For each of 7 crystals of space group Cm that contain arsenic, the density, mean nearest-neighbour distance and density of states near the Fermi level were calculated with PBEsol using VASP and are given in the table below.

```
crystal,density (g/cm³),mean nearest-neighbour distance (Å),DOS within 0.2 eV of the Fermi level (states/eV per atom)
TaNbAs2,10.27,2.60,0.51
CdGe2SnAs4,5.75,2.58,0.33
AlIn2BSbAs3,5.25,2.36,0.11
TaNb3As2N2,9.61,2.33,0.20
AlIn4As3N2,5.70,2.29,0.10
Al2AsN,3.78,2.08,0.03
Ga3BAs3N,5.45,2.03,0.11
```

Of all entries, TaNbAs2 has the largest mean nearest-neighbour distance (2.60 Å). The smallest belongs to Ga3BAs3N (2.03 Å). As a rule, the density of states near the Fermi level is higher for the crystals whose mean nearest-neighbour distance is larger. One exception is AlIn4As3N2 against Ga3BAs3N: AlIn4As3N2 has the larger mean nearest-neighbour distance (2.29 Å against 2.03 Å), yet its density of states near the Fermi level is lower (0.10 states/eV per atom against 0.11 states/eV per atom).